The table lists volume per atom and density for 7 elemental crystals. All values were calculated with r2SCAN+SOC in VASP 6.6.1.

| crystal | structure | volume per atom (Å³) | density (g/cm³) |
|---|---|---|---|
| Ga | diamond | 24.1 | 4.8 |
| Ge | P6_3/mmc | 22.8 | 5.3 |
| Ge | diamond | 22.8 | 5.3 |
| Sn | bcc | 27.2 | 7.2 |
| In | I4/mmm | 26.1 | 7.3 |
| Gd | bcc | 33.2 | 7.9 |
| Pb | bcc | 31.0 | 11.1 |

The trend is positive. A larger volume per atom usually comes with a higher density. Ga goes against this trend. Its volume per atom is larger than that of Ge (P6_3/mmc), 24.1 Å³ against 22.8 Å³. Yet its density is lower, 4.8 g/cm³ against 5.3 g/cm³. The density follows from two quantities. These are the mean atomic mass and the volume per atom. Dividing the first by the second, in u and Å³, and multiplying by 1.6605 yields g/cm³.